**Table of calculated shear modulus, elastic constant C11 and elastic constant C12: crystals of two elements**

The following table gives the shear modulus, elastic constant C11 and elastic constant C12 of 6 crystals of two elements, as calculated in Quantum ESPRESSO with PBEsol+D3(BJ).

```
crystal    structure  shear modulus (GPa)  C11 (GPa)  C12 (GPa)
BN       zinc blende               395.63        803      187.0
AlN      zinc blende               119.56        293      166.0
GaN      zinc blende               105.92        277      156.4
InN      zinc blende                51.46        180      127.4
AgBr       rock salt                11.47         99       41.9
AgI        rock salt                16.41         96       35.7
```

The highest shear modulus in the table belongs to BN (395.63 GPa), and the lowest belongs to AgBr (11.47 GPa). In most cases, a higher elastic constant C11 goes together with a higher shear modulus. One exception: AgBr has a higher elastic constant C11 than AgI (99 GPa against 96 GPa), while the shear modulus of AgBr is lower (11.47 GPa against 16.41 GPa). For BN 395.63 GPa, AlN 119.56 GPa, GaN 105.92 GPa, InN 51.46 GPa, where a single element moves down its group, the shear modulus goes down at each step.